# Calculated refractive index at 193 nm, refractive index at 589 nm and extinction coefficient at 589 nm for crystals that contain lead

The table below lists the refractive index at 193 nm, refractive index at 589 nm and extinction coefficient at 589 nm of 8 crystals that contain lead, all calculated with TASK in VASP 6.6.1. The crystal structures were relaxed beforehand with r2SCAN.

| crystal | refractive index at 193 nm | refractive index at 589 nm | extinction coefficient at 589 nm |
|---|---|---|---|
| NbSnPb2O6 (P4/mmm) | 2.126 | 1.6 | 0.197 |
| HfSnPb2O6 (P4/mmm) | 2.208 | 2.2 | 0.000 |
| ZrSnPb2O6 (P4/mmm) | 2.328 | 2.3 | 0.000 |
| PbTiO3 (cubic perovskite) | 2.571 | 2.7 | 0.000 |
| TiPbSe3 (cubic perovskite) | 0.912 | 2.8 | 3.389 |
| Ba2PdPbO4 (I4/mmm) | 1.767 | 3.5 | 0.901 |
| PdPb3O4 (I4/mmm) | 1.954 | 3.9 | 0.826 |
| TiPbS3 (cubic perovskite) | 1.125 | 4.6 | 2.464 |

Taking only the 3 crystals that contain titanium, the average extinction coefficient at 589 nm is 1.951, compared with 0.385 for those that do not. On the whole, a higher refractive index at 193 nm goes along with a lower extinction coefficient at 589 nm in this set.